For 13 crystals that contain indium, the minimum direct gaps were computed at the HSE06 level with the unnamed plane-wave code. The table gives the results. Before these calculations, all structures were relaxed with a different method, PBEsol. The mean atomic mass listed here is derived from the formula rather than calculated.

```
crystal      structure  minimum direct gap (eV)  mean atomic mass (u)
In4Sb3As         P-43m                     0.22                112.44
GaInSbAs           R3m                     0.51                 95.31
AlInSbAs          P3m1                     0.64                 84.62
Al2Ga3InSb6       P31m                     0.65                 92.38
Ga2InAs3          Imm2                     0.94                 79.84
ScAlInAs3         Imm2                     1.94                 68.59
InTlS2        P6_3/mmc                     1.95                 95.83
Sc4InN5           I4/m                     2.56                 36.47
Sc2GaInN4       P2_1/m                     2.61                 41.31
In2O3             R-3c                     2.73                 55.53
Sc3GaIn2N6        C2/m                     3.45                 43.19
AlInO3        P6_3/mmc                     4.34                 37.96
Al2GaInO6           R3                     5.16                 33.45
```

The mean atomic mass and the minimum direct gap tend to move in opposite directions. Where the mean atomic mass is higher, the minimum direct gap is mostly smaller. InTlS2 and AlInSbAs go against this tendency. InTlS2 has the higher mean atomic mass (95.83 u against 84.62 u), yet its minimum direct gap, 1.95 eV, is larger than that of AlInSbAs, 0.64 eV. Another exception appears for Sc3GaIn2N6 and Sc4InN5. The mean atomic mass of Sc3GaIn2N6 is higher (43.19 u against 36.47 u), while its minimum direct gap of 3.45 eV is larger than the 2.56 eV of Sc4InN5.